**Crystals that contain cobalt: degree of spin polarisation near the Fermi level, net spin moment per atom and density of states near the Fermi level**

We use GPAW with PBE to calculate the degree of spin polarisation near the Fermi level, net spin moment per atom and density of states near the Fermi level of 8 crystals that contain cobalt. The table shows the results. We obtain the mean atomic mass from the formula, not from the calculations.

| crystal | structure | mean atomic mass (u) | degree of spin polarisation (%) | net moment per atom (μB) | DOS within 0.2 eV of the Fermi level (states/eV per atom) |
|---|---|---|---|---|---|
| Co3Ag3Sn2 | R3m | 92.23 | 51 | 0.5 | 0.846 |
| Co3Ag | Cu3Au type | 71.17 | 74 | 1.3 | 1.123 |
| Co3Ag | I4/mmm | 71.17 | 76 | 1.3 | 1.288 |
| Co3Se4 | C2/m | 70.38 | 16 | 0.1 | 0.786 |
| Co5Cu3 | P-6m2 | 60.66 | 59 | 1.0 | 0.809 |
| Co3Cu | P-6m2 | 60.09 | 67 | 1.2 | 1.024 |
| Co7SiGe | P3m1 | 57.03 | 59 | 1.0 | 1.110 |
| La2TiCoO6 | Fm-3m | 48.06 | 83 | 0.3 | 0.499 |

The density of states near the Fermi level and the net spin moment per atom mostly rise together: a higher density of states near the Fermi level usually comes with a larger net spin moment per atom. The trend breaks for Co3Ag3Sn2 and Co5Cu3. Although the density of states near the Fermi level of Co3Ag3Sn2 is higher (0.846 states/eV per atom, compared with 0.809 states/eV per atom for Co5Cu3), the net spin moment per atom of Co3Ag3Sn2 is smaller (0.5 μB, compared with 1.0 μB).